Here are 9 point defects in crystals that contain iron. For each one the table gives the distance to the site's neighbours and change in volume per atom. These are calculated values, from LDA runs in VASP 6.6.1.

| crystal | crystal structure | defect | mean distance to neighbours (Å) | change in volume (%) |
|---|---|---|---|---|
| Cs2TlFeF6 | Fm-3m | Hg-doped, cell of 40 atoms | 2.5377 | -1.36 |
| FePt3 | P4/mmm | Co-doped, cell of 32 atoms | 2.7035 | -0.24 |
| Ba2TaFeO6 | P4/mmm | 4.17% H | 2.0508 | -0.05 |
| FeCoNi2B4 | Pm | Mn-doped, cell of 32 atoms | 2.0719 | 0.16 |
| CrAl2Fe | P4/mmm | W-doped, cell of 32 atoms | 2.7701 | 0.90 |
| FeS2 | Pnnm | Se-doped, cell of 24 atoms | 2.2753 | 1.39 |
| FeCoC2O6 | R-3 | In-doped, cell of 40 atoms | 2.1325 | 2.85 |
| FeH2SO5 | C2/c | Cl-doped, cell of 36 atoms | 1.6987 | 4.42 |
| InFeO3 | P6_3/mmc | 16.7% Cl | 2.6601 | 16.63 |

There is no clear link between change in volume per atom and distance to the site's neighbours in this table. Of all the crystals here, W-doped CrAl2Fe has the largest distance to the site's neighbours: 2.7701 Å. At the other end sits Cl-doped FeH2SO5, with 1.6987 Å.